Below, the mean nearest-neighbour distance and surface energy of 9 films with (010) faces that contain oxygen are shown. These values were obtained from SevenNet-0 calculations in SevenNet.

```
crystal       crystal structure    film  mean nearest-neighbour distance (Å)  surface energy (J/m²)
SnSiO4(010)            P2_12_12   4.9 Å                               1.7403                   0.47
Na3BiO4(010)               P2/c  13.4 Å                               2.2155                   0.55
HfSnO4(010)                Cmmm   6.9 Å                               2.0098                   0.90
NbAlO4(010)                Pbcn  16.9 Å                               1.8659                   1.02
GeO2(010)                  Pbcn   8.1 Å                               1.8438                   1.15
SiGeO4(010)                  Pc   7.1 Å                               1.6337                   1.42
HfSn3O8(010)               Cmmm   3.4 Å                               2.0525                   1.50
Mg3CdO4(010)               C2/m   6.2 Å                               2.0353                   1.65
HfO2(010)                P2_1/c   7.8 Å                               2.0164                   2.31
```

No clear tendency links the mean nearest-neighbour distance to the surface energy in these data. Of all entries, the surface energy of HfO2(010) is highest (2.31 J/m²). That of SnSiO4(010) is lowest (0.47 J/m²). The mean nearest-neighbour distance is almost equal for HfSnO4(010) (2.0098 Å) and HfO2(010) (2.0164 Å). The surface energy, however, is 0.90 J/m² for HfSnO4(010) and 2.31 J/m² for HfO2(010). A mean surface energy of 1.57 J/m² is obtained for the 3 crystals that contain hafnium. The remaining crystals give 1.04 J/m².